This table holds calculated density of states near the Fermi level, c-axis Drude plasma energy and volume per atom for 13 crystals that contain rhodium. The method was r2SCAN, run in the unnamed plane-wave code.

```
crystal    structure  DOS within 0.2 eV of the Fermi level (states/eV per atom)  c-axis Drude plasma energy (eV)  volume per atom (Å³)
RhRu         WC type                                                      1.072                            7.210                  13.6
PtRh        I4_1/amd                                                      1.633                            7.110                  14.5
PtRhRu2         P4mm                                                      1.060                            6.924                  14.0
AlRhRuW         P4mm                                                      0.577                            5.612                  14.0
AlRhRuMo        P4mm                                                      0.627                            5.328                  13.9
CuRh            P3m1                                                      1.022                            5.145                  12.8
Al3CoRh         P3m1                                                      0.664                            4.742                  14.3
Cu2PtRh       I4/mmm                                                      1.439                            4.687                  13.1
Al3Rh2Ru      P4/mmm                                                      0.252                            4.673                  13.2
PtRhMo2         P4mm                                                      0.603                            4.309                  15.0
TiAl2Rh       P4/mmm                                                      0.684                            4.121                  14.7
CaRh2P2       I4/mmm                                                      0.551                            3.876                  15.6
Al3NiRhRu       P4mm                                                      0.259                            3.838                  12.8
```

Sorting by volume per atom does not sort by c-axis Drude plasma energy. In this set they seem unrelated.